Tabulated change in volume per atom, maximum gap near the Fermi level and distance to the site's neighbours of sulfur-doped crystals

Listed below are 9 sulfur-doped crystals together with their change in volume per atom, maximum gap near the Fermi level and distance to the site's neighbours, as calculated with r2SCAN using VASP 6.6.1.

| crystal | crystal structure | defect | change in volume (%) | max. gap near the Fermi level (eV) | mean distance to neighbours (Å) |
|---|---|---|---|---|---|
| B3As2P | Imm2 | S-doped, cell of 30 atoms | -1.121 | 1.3 | 2.017 |
| Pb6Te5Se | P2/m | S-doped, cell of 24 atoms | -0.644 | 0.9 | 3.154 |
| AlIn2Sb3 | I-4m2 | S-doped, cell of 30 atoms | -0.627 | 0.5 | 2.688 |
| Al6AsP5 | Cm | S-doped, cell of 36 atoms | -0.542 | 1.8 | 2.437 |
| SiC | wurtzite | S-doped, cell of 36 atoms | 2.962 | 2.3 | 2.220 |
| Sc3GaN4 | R-3m | S-doped, cell of 32 atoms | 3.385 | 0.8 | 2.391 |
| AlN | P6_3/mmc | S-doped, cell of 48 atoms | 3.493 | 3.6 | 2.222 |
| Al3GaIn2N6 | P3m1 | S-doped, cell of 36 atoms | 3.922 | 1.1 | 2.304 |
| Na5H7Se4O18 | P-1 | S-doped, cell of 34 atoms | 6.183 | 3.4 | 1.344 |

With 3.6 eV, the maximum gap near the Fermi level of S-doped AlN is the largest in the table. That of S-doped AlIn2Sb3, 0.5 eV, is the smallest. The maximum gap near the Fermi level and the distance to the site's neighbours tend to move in opposite directions: where the maximum gap near the Fermi level is larger, the distance to the site's neighbours is mostly smaller. The trend does not hold for S-doped Al6AsP5 and S-doped Al3GaIn2N6. Although the maximum gap near the Fermi level of S-doped Al6AsP5 is larger, at 1.8 eV compared with 1.1 eV, its distance to the site's neighbours is larger: 2.437 Å against 2.304 Å.